# Crystals that contain bromine and their Poisson's ratio and formation energy

The table below lists Poisson's ratio and formation energy for 8 crystals that contain bromine, all calculated with PBEsol in VASP 6.6.1.

| crystal | structure | Poisson's ratio | formation energy (eV/atom) |
|---|---|---|---|
| Ca2BrCl3 | Pm | 0.2735 | -2.375 |
| CsRb3Br4 | Pm-3m | 0.2920 | -1.861 |
| CsBr | P6_3/mmc | 0.3870 | -1.856 |
| Na4Br3F | Pm-3m | 0.2595 | -1.811 |
| Cs3RbI2Br2 | I4mm | 0.2635 | -1.771 |
| KBa2BrO6 | Fm-3m | 0.3060 | -1.506 |
| BaSr3Br2N2 | Pm | 0.2704 | -1.406 |
| BaSrBrN | P2/m | 0.2834 | -1.372 |

No clear relation between formation energy and Poisson's ratio appears in this table. A mean Poisson's ratio of 0.3142 holds for the 3 crystals that contain caesium. For the remaining crystals it is 0.2786. Close in formation energy at -1.861 eV/atom and -1.856 eV/atom, CsRb3Br4 and CsBr stand well apart in Poisson's ratio, at 0.2920 and 0.3870. CsBr shows the highest Poisson's ratio in the table (0.3870), while Na4Br3F shows the lowest (0.2595).